The following table gathers 11 films that contain lithium, together with their density of states near the Fermi level and work function as calculated at the PBE level in Quantum ESPRESSO 7.5.

| crystal | crystal structure | film | DOS within 0.2 eV of the Fermi level (states/eV per atom) | work function (eV) |
|---|---|---|---|---|
| LiC6(10-10) | P6/mmm | 3.7 Å | 0.19 | 6.193 |
| Li2InAuO2(110) | – | 9 Å, Au at the surface | 0.19 | 4.554 |
| LiTiO2(110) | P4/mmm | 6.3 Å | 0.27 | 2.306 |
| LiNiH2(001) | – | 7 Å, Li at the surface | 0.30 | 2.817 |
| LiAg(110) | CsCl type | 13.5 Å | 0.32 | 3.486 |
| LiAgPdGe(110) | – | 9 Å, Pd at the surface | 0.33 | 4.218 |
| LiZn(111) | – | 11 Å, Li at the surface | 0.37 | 2.810 |
| Li5Bi(10-10) | R32 | 4.5 Å | 0.41 | 2.889 |
| LiNiP(100) | P4/nmm | 3.7 Å | 0.49 | 4.285 |
| Li3Hg(110) | Fm-3m | 9.2 Å | 0.49 | 3.291 |
| LiNiO2(001) | I4_1/amd | 6.2 Å | 0.52 | 4.930 |

The work function ranges from 2.306 eV for LiTiO2(110) up to 6.193 eV for LiC6(10-10). A plot of the density of states near the Fermi level against the work function would show the points scattered without a clear trend. In work function, LiAgPdGe(110) and LiNiP(100) hardly differ (4.218 eV against 4.285 eV). In density of states near the Fermi level, however, they do: 0.33 states/eV per atom for LiAgPdGe(110), 0.49 states/eV per atom for LiNiP(100).